Let me start with what is in the table: 13 crystals that contain tellurium and their density and mean nearest-neighbour distance, each value from a MACE calculation with MACE-MPA-0.

| crystal | structure | density (g/cm³) | mean nearest-neighbour distance (Å) |
|---|---|---|---|
| ScNi6Te2C2 | Pm | 7.014 | 2.01 |
| In6Te2C3S | Cm | 5.830 | 2.33 |
| InAuTeS | R3m | 6.236 | 2.57 |
| AlCuTe2 | P-4m2 | 5.075 | 2.62 |
| PdTe2 | CdI2 type | 7.878 | 2.74 |
| HgTe | P3_221 | 8.164 | 2.75 |
| MgZnCd2Hg2Te6 | C2 | 5.803 | 2.80 |
| In4TeSeS2 | Fmm2 | 5.057 | 2.80 |
| CdSn2TeSe2 | Imm2 | 6.258 | 2.94 |
| Bi2Sb2Te4SeS | Cm | 6.355 | 2.98 |
| Ge3SnTe4 | C2/m | 6.190 | 3.02 |
| Ge2SnTe3 | P4/mmm | 6.178 | 3.03 |
| YbTe | rock salt | 7.843 | 3.17 |

There is no obvious connection in this table between the density of a crystal and its mean nearest-neighbour distance. A pair worth pointing out is In6Te2C3S and MgZnCd2Hg2Te6, whose density is nearly equal at 5.830 g/cm³ and 5.803 g/cm³ while their mean nearest-neighbour distance clearly isn't, at 2.33 Å and 2.80 Å.